Using UPET at the PET-MAD-S 1.6+D3(BJ) level, we calculated the defect formation energy, maximum shift of a host atom and outward shift of the neighbours of 9 point defects in crystals that contain silicon. The results are tabulated below.

```
crystal	crystal structure	defect	defect formation energy (eV)	max. shift of a host atom (Å)	mean outward shift of neighbours (Å)
TiSiC2	P6_3mc	Si-on-C antisite (next to 3 Si and 1 Ti), cell of 32 atoms	2.0	0.77	0.302
SiC	P6_3mc	Si vacancy (site 3 of 3), cell of 47 atoms	7.7	0.23	0.204
SiSe2	Ibam	Se-on-Si antisite, cell of 36 atoms	3.7	0.64	0.141
Si3Ge3N8	P-6	N vacancy (next to 2 Ge and 1 Si), cell of 27 atoms	3.5	0.13	-0.053
SiGe5N8	Pm	Si-on-Ge antisite (site 4 of 5), cell of 28 atoms	-2.5	0.09	-0.080
SiGe2Sn	I-42d	Ge-on-Sn antisite, −3% biaxial strain in the (001) plane, cell of 32 atoms	-0.1	0.12	-0.116
Ga2Si2O7	C2/m	Si-on-Ga antisite, cell of 33 atoms	-1.2	0.69	-0.233
SiSnSe2S2	C2	Si-on-Sn antisite, +3% biaxial strain in the (001) plane, cell of 30 atoms	-0.4	0.29	-0.265
Si3As4	P-43m	Si vacancy, cell of 27 atoms	0.9	0.77	-0.602
```

In this table, the maximum shift of a host atom and the defect formation energy show no clear relationship. The mean maximum shift of a host atom is 0.11 Å among the 3 crystals that contain germanium and 0.56 Å among the rest. Only neutral defects are considered, and atoms added or removed are exchanged with the pure elements.